The rows hold 17 crystals of space group R-3. Their band gap on the k-point mesh and maximum atomic spin moment are calculated values, obtained with r2SCAN in VASP 6.6.1. The geometries come from an earlier relaxation with PBE+U. A gap below 0.1 eV counts as zero. The mean atomic masses need no calculation. The formulas fix them.

```
crystal      mean atomic mass (u)  gap on the k-point mesh (eV)  max. spin moment of an atom (μB)
KMn8O13                      31.2                          0.00                              3.87
LiTi2Cr6O13                  28.3                          0.00                              3.04
Cr6ReO12                     36.3                          0.53                              2.96
Cr8AgO13                     33.3                          0.00                              2.83
La2CrCoO6                    48.5                          1.14                              2.81
NaTi6Cr2O13                  28.3                          0.00                              2.79
SrV2As2O8                    35.9                          0.75                              2.48
Cr3CdO7                      34.6                          0.00                              2.25
Ni3PdF8                      36.2                          1.87                              1.76
CaNiC2O6                     21.9                          3.01                              1.72
Sr4VRe2O12                   50.8                          0.00                              1.72
ZrNiO3                       39.6                          2.87                              1.69
TlNiSbO4                     64.1                          1.62                              1.67
Ni7SnO12                     36.1                          0.44                              1.62
Rb6CoIr3O12                  60.9                          0.62                              1.07
BaHf2Ni2O8                   56.9                          0.00                              1.03
BaV4Pb3O12                   57.7                          0.00                              0.96
```

Sort the rows by maximum atomic spin moment, and the mean atomic mass mostly falls. Compare Cr6ReO12 with CaNiC2O6. The maximum atomic spin moment is 2.96 μB for Cr6ReO12 and 1.72 μB for CaNiC2O6. The mean atomic mass is 36.3 u and 21.9 u. So Cr6ReO12 has the larger maximum atomic spin moment and yet the higher mean atomic mass.